The table lists 9 crystals of space group R3c that contain oxygen together with their refractive index and lattice parameter c. All values were calculated with PBEsol in the unnamed plane-wave code.

| crystal | long-wavelength refractive index | c (Å) |
|---|---|---|
| ZnGeO3 | 2.20 | 13.09 |
| SrZrO3 | 2.16 | 14.12 |
| ScInO3 | 2.20 | 14.42 |
| NaTaO3 | 2.27 | 13.61 |
| MgTiO3 | 2.27 | 13.69 |
| YInO3 | 2.13 | 14.74 |
| AlBiO3 | 2.49 | 13.26 |
| CaTiO3 | 2.40 | 13.33 |
| SrTiO3 | 2.48 | 13.47 |

On the whole, a larger lattice parameter c goes with a lower refractive index in this table. A few crystals may not follow this. SrTiO3 and ZnGeO3 go against this tendency. SrTiO3 has the larger lattice parameter c of the two (13.47 Å and 13.09 Å), but its refractive index of 2.48 is higher than that of ZnGeO3, which is 2.20.